Calculated values: formation energy and density of crystals that contain carbon

Calculations with LDA in CP2K 2026.2 supplied the formation energy and density of the 7 crystals that contain carbon shown in the table.

| crystal | structure | formation energy (eV/atom) | density (g/cm³) |
|---|---|---|---|
| Sb6Se5C5 | Cm | 0.836 | 5.867 |
| Si2SnC3 | Imm2 | 0.628 | 4.269 |
| Ca2C | antifluorite | 0.410 | 2.634 |
| Ge11C | P3m1 | 0.247 | 5.587 |
| V2SnC | P6_3/mmc | -0.410 | 7.528 |
| Zr2CO | Imma | -2.014 | 7.295 |
| CaMgSiCO6 | R3 | -2.599 | 2.989 |

Across the table, the formation energy and the density vary without a recognizable connection. Of all entries, the highest density belongs to V2SnC (7.528 g/cm³) and the lowest density to Ca2C (2.634 g/cm³).